For this report, 11 films that contain sulfur were studied. Their electron affinity, minimum direct gap and ionisation energy, as calculated with rev-vdW-DF2 in CP2K 2026.2, are shown in the table. For the relaxation of the crystal structures, PBE was used, a different method from the one behind these values.

| crystal | crystal structure | film | electron affinity (eV) | minimum direct gap (eV) | ionisation energy (eV) |
|---|---|---|---|---|---|
| ZrHfSO3(010) | – | 10 Å, S at the surface | 4.893 | 2.38 | 7.243 |
| ZnHgS2(11-20) | P3m1 | 4.0 Å | 4.142 | 2.11 | 6.253 |
| Zn3Cd2S5(11-20) | R3m | 6.0 Å | 4.205 | 2.06 | 6.263 |
| Na3AsS4(001) | P-42_1c | 14.4 Å | 4.444 | 1.62 | 6.064 |
| AgGaS2(110) | I-42d | 8.2 Å | 4.620 | 1.59 | 6.146 |
| Ge3TeSeS(010) | Cm | 8.0 Å | 4.377 | 0.99 | 5.143 |
| ScInS3(10-10) | P6_3/mmc | 14.4 Å | 4.951 | 0.82 | 5.772 |
| TlBiSeS(100) | C2/m | 22.6 Å | 3.719 | 0.63 | 4.348 |
| TaAgS3(110) | Cmcm | 6.6 Å | 5.130 | 0.54 | 5.539 |
| ReMoTe2S2(110) | Imm2 | 10.2 Å | 4.533 | 0.32 | 4.729 |
| Cd3TeS2(11-20) | P-3m1 | 8.0 Å | 4.869 | 0.29 | 5.161 |

ZrHfSO3(010) has the highest ionisation energy in the table (7.243 eV), while the lowest ionisation energy belongs to TlBiSeS(100) (4.348 eV). On the whole, the minimum direct gap tends to be larger where the ionisation energy is higher. Cd3TeS2(11-20) and TlBiSeS(100) go against this tendency. Cd3TeS2(11-20) has the higher ionisation energy of the two (5.161 eV against 4.348 eV), but its minimum direct gap (0.29 eV) is smaller than that of TlBiSeS(100) (0.63 eV). A mean ionisation energy of 5.011 eV is found for the 3 crystals that contain tellurium, while the other crystals have a mean of 5.954 eV.